### Worked example: band gaps of crystals of two elements

For this exercise we take 14 crystals of two elements and tabulate their band gaps, values that were calculated with DD-RSH-CAM using VASP. The crystal structures used here had been relaxed beforehand with another method, HSE06. Note that the column for the mean atomic mass comes from the formula alone and not from the calculations.

| crystal | mean atomic mass (u) | band gap (eV) |
|---|---|---|
| SiO2 (I-42d) | 20.03 | 11.2 |
| LiO (P4_2/mnm) | 11.47 | 8.8 |
| HfO2 (P4_2/nmc) | 70.16 | 7.3 |
| HfO2 (Pca2_1) | 70.16 | 7.1 |
| NaO (P4_2/mnm) | 19.49 | 7.0 |
| SnO2 (P6_322) | 50.24 | 6.4 |
| KO (P4_2/mnm) | 27.55 | 5.8 |
| GaN (wurtzite) | 41.87 | 3.6 |
| SiC (zinc blende) | 20.05 | 2.5 |
| BaSe (CsCl type) | 108.15 | 2.3 |
| CaSe (CsCl type) | 59.52 | 1.7 |
| PbS2 (Fd-3m) | 90.44 | 1.4 |
| HfSe2 (Pca2_1) | 112.14 | 1.3 |
| ZnTe (P6_422) | 96.49 | 1.3 |

The series LiO 8.8 eV, NaO 7.0 eV, KO 5.8 eV replaces a single element by the next one down its group, and each step lowers the band gap. The band gap and the mean atomic mass tend to move in opposite directions: where the band gap is larger, the mean atomic mass is usually lower. A case that runs against it is HfO2 (P4_2/nmc), whose band gap of 7.3 eV exceeds the 2.5 eV of SiC, while its mean atomic mass of 70.16 u is higher than the value for SiC, 20.05 u. We find another departure from the pattern in HfO2 (Pca2_1) and GaN. With 7.1 eV, the band gap of HfO2 (Pca2_1) is larger than the 3.6 eV of GaN, and yet the mean atomic mass of HfO2 (Pca2_1), 70.16 u, is higher than that of GaN, 41.87 u. Compare HfO2 (Pca2_1) and NaO. Their band gap is almost equal (7.1 eV and 7.0 eV), while the mean atomic mass is 70.16 u for the first and 19.49 u for the second.